## Crystals that contain oxygen: degree of spin polarisation near the Fermi level and density of states near the Fermi level

We report here the degree of spin polarisation near the Fermi level and density of states near the Fermi level of 10 crystals that contain oxygen, each calculated with LDA+U in GPAW. Prior to these calculations, all structures were relaxed with PBEsol.

| crystal | structure | degree of spin polarisation (%) | DOS within 0.2 eV of the Fermi level (states/eV per atom) |
|---|---|---|---|
| VPbO3 | cubic perovskite | 100 | 0.29 |
| CoO | rock salt | 99 | 1.72 |
| Ba2FeMoO6 | Fm-3m | 99 | 0.18 |
| NaCoO2 | Pmmn | 96 | 0.13 |
| TiFeBi2O6 | C2/m | 40 | 0.32 |
| MnCoCu2O4 | I-4m2 | 36 | 0.54 |
| BaYCrCuO5 | P4mm | 32 | 0.16 |
| FeRuBi2O6 | C2/m | 15 | 0.50 |
| CoHgSeO | P3m1 | 12 | 0.44 |
| La2AlFeO6 | P4/mmm | 6 | 0.04 |

For these crystals, knowing the density of states near the Fermi level gives little indication of the degree of spin polarisation near the Fermi level.